**Comparing crystals of space group Pmmm by maximum zone-centre phonon frequency without LO shift, bulk modulus and longitudinal speed of sound**

Here are 6 crystals of space group Pmmm with their maximum zone-centre phonon frequency without LO shift, bulk modulus and longitudinal speed of sound. Every value comes from a PET-MAD-S 1.6 calculation run in UPET.

| crystal | max. phonon at Γ, no LO shift (cm⁻¹) | bulk modulus (GPa) | longitudinal speed of sound (km/s) |
|---|---|---|---|
| Zr3GeO8 | 845.4 | 213.8 | 7.93 |
| TiTaSi2 | 408.1 | 147.4 | 5.56 |
| ZrTi3Si4 | 385.9 | 123.0 | 6.41 |
| TiVSi2 | 441.7 | 147.7 | 7.13 |
| TaVW2 | 259.8 | 197.5 | 4.41 |
| Pb4SeS3 | 215.9 | 54.0 | 3.41 |

Here longitudinal speed of sound and maximum zone-centre phonon frequency without LO shift go hand in hand. Where the longitudinal speed of sound is higher, the maximum zone-centre phonon frequency without LO shift is usually higher too. The trend does not hold for ZrTi3Si4 and TiTaSi2. With 6.41 km/s against 5.56 km/s, ZrTi3Si4 is the one whose longitudinal speed of sound is higher, but its maximum zone-centre phonon frequency without LO shift is lower (385.9 cm⁻¹ against 408.1 cm⁻¹). No crystal in the table exceeds the maximum zone-centre phonon frequency without LO shift of Zr3GeO8, at 845.4 cm⁻¹, and none falls below that of Pb4SeS3, at 215.9 cm⁻¹.